Values of minimum direct gaps for crystals of space group P-42_1m that contain oxygen

Calculated minimum direct gaps are given here for 6 crystals of space group P-42_1m that contain oxygen. The method is r2SCAN, and the program is GPAW 26.7.0. Mean atomic masses come from the chemical formula alone.

\begin{tabular}{lrr}
\hline
crystal & mean atomic mass (u) & minimum direct gap (eV) \\
\hline
Sr2MgPb2O7 & 60.5 & 1.8 \\
Sr2MgSn2O7 & 45.7 & 2.9 \\
HfSiO4 & 45.1 & 3.7 \\
Sr2MgGe2O7 & 38.1 & 4.5 \\
TiGeO4 & 30.7 & 2.0 \\
Sr2MgSi2O7 & 30.6 & 5.6 \\
\hline
\end{tabular}

Where the mean atomic mass is higher, the minimum direct gap is usually smaller. Compare HfSiO4 with TiGeO4. The mean atomic mass of HfSiO4 is higher: 45.1 u against 30.7 u. The minimum direct gap of HfSiO4 is larger: 3.7 eV against 2.0 eV. The crystals TiGeO4 and Sr2MgSi2O7 have nearly the same mean atomic mass, 30.7 u and 30.6 u. Their minimum direct gap differs clearly, with 2.0 eV for TiGeO4 and 5.6 eV for Sr2MgSi2O7. At 5.6 eV, Sr2MgSi2O7 has the largest minimum direct gap in the table. At the other end stands Sr2MgPb2O7, with 1.8 eV. One element moves down its group in Sr2MgSi2O7 5.6 eV, Sr2MgGe2O7 4.5 eV, Sr2MgSn2O7 2.9 eV, Sr2MgPb2O7 1.8 eV. The minimum direct gap declines at every step.